**Point defects in crystals that contain cobalt and their maximum atomic spin moment and distance to the site's neighbours**

The table lists the maximum atomic spin moment and distance to the site's neighbours of 13 point defects in crystals that contain cobalt. All values were calculated with r2SCAN in the unnamed code.

```
crystal	crystal structure	defect	max. spin moment of an atom (μB)	mean distance to neighbours (Å)
Co3CuN	Pm-3m	B-doped, cell of 40 atoms	1.682	1.885
CoPdO2	R-3m	25% Fe	3.358	1.935
CoPtO2	R-3m	Ni-doped, cell of 28 atoms	1.465	1.959
GaFeCo2	Heusler	Ge-doped, cell of 32 atoms	2.980	2.439
AlFeCo2	Heusler	Ge-doped, cell of 32 atoms	2.977	2.440
CrCo2Si	Heusler	As-doped, cell of 32 atoms	2.148	2.442
MnCo2Ge	Heusler	Fe-doped, cell of 32 atoms	3.258	2.460
CoNiB	Ima2	Fe-doped, cell of 24 atoms	2.708	2.464
MnGaCo2	Heusler	Ti-doped, cell of 32 atoms	3.020	2.473
Co	fcc	W-doped, cell of 27 atoms	1.963	2.529
FeCo3	P4/mmm	Pt-doped, cell of 32 atoms	2.917	2.532
Fe3CoNi4Pd4	Pmm2	16.7% Mn	3.731	2.611
TaAlCo2	Heusler	Hg-doped, cell of 32 atoms	1.138	2.660
```

No consistent relation between the maximum atomic spin moment and the distance to the site's neighbours appears in this set. Of all entries, Hg-doped TaAlCo2 has the largest distance to the site's neighbours: 2.660 Å. At the other end is B-doped Co3CuN, with 1.885 Å.